In this section I turn to 7 crystals that contain lead. Their formation energy, mean nearest-neighbour distance and minimum optical phonon frequency, as listed below, come from calculations with SevenNet-l3i5 that I carried out in SevenNet. Unlike the other columns, the mean atomic mass requires no calculation of the kind described here, since it is fixed by the formula.

| crystal | structure | formation energy (eV/atom) | mean atomic mass (u) | mean nearest-neighbour distance (Å) | min. optical phonon at Γ (cm⁻¹) |
|---|---|---|---|---|---|
| Fe3SnPb | R-3m | 0.05 | 98.7 | 2.635 | 46 |
| MgCdPb2P4 | I-4 | 0.00 | 84.4 | 2.618 | 60 |
| GePbSeS | P4/mmm | -0.29 | 97.7 | 2.931 | -175 |
| Sn4PbSe5 | I4/mmm | -0.46 | 107.7 | 3.024 | -48 |
| SrHfPb2O6 | Fm-3m | -1.67 | 77.7 | 2.295 | -214 |
| Nb2Pb4O9 | P-3m1 | -1.75 | 77.2 | 2.149 | -150 |
| ZrTiPb2O6 | Pmm2 | -2.35 | 64.9 | 2.054 | -146 |

Of the crystals in the table, Fe3SnPb has the highest formation energy, 0.05 eV/atom, and ZrTiPb2O6 the lowest, -2.35 eV/atom. There is a tendency, though not a strict one, for the mean atomic mass to increase with the formation energy. I note an exception in MgCdPb2P4 and Sn4PbSe5. Although MgCdPb2P4 has a higher formation energy (0.00 eV/atom) than Sn4PbSe5 (-0.46 eV/atom), its mean atomic mass of 84.4 u is lower than the 107.7 u found for Sn4PbSe5.

Readers of the table should take each negative phonon frequency as an imaginary frequency. A structure with one of these is not stable in the form shown.